# Band gap, formation energy and mean nearest-neighbour distance of crystals of space group P3m1

Calculations with LAK, performed in VASP, provide the band gap, formation energy and mean nearest-neighbour distance of the 11 crystals of space group P3m1 tabulated below. Unlike the other columns, the mean atomic mass is derived from the formula alone and not from the calculations.

```
crystal,band gap (eV),formation energy (eV/atom),mean atomic mass (u),mean nearest-neighbour distance (Å)
MgZnSe2,2.543,-1.15,62,2.513
SiGe5,0.711,0.02,65,2.467
MgZnSeS,2.691,-1.23,50,2.451
Al2GaB3Sb6,0.000,0.25,74,2.442
TaWN,0.000,-0.28,126,2.165
ScInN2,1.956,-1.02,47,2.141
ScInO3,2.800,-2.81,42,2.138
MgSnN2,0.237,-0.41,43,2.054
ScGaN2,2.707,-1.20,36,2.009
ScAlN2,3.629,-1.61,25,1.947
ScAl2N3,3.564,-1.55,23,1.928
```

The mean nearest-neighbour distance ranges from 1.928 Å for ScAl2N3 to 2.513 Å for MgZnSe2. In general, the mean atomic mass is higher where the mean nearest-neighbour distance is larger. A counterexample is provided by MgZnSe2 and TaWN. The former has the larger mean nearest-neighbour distance, 2.513 Å as opposed to 2.165 Å, but the lower mean atomic mass, 62 u as opposed to 126 u.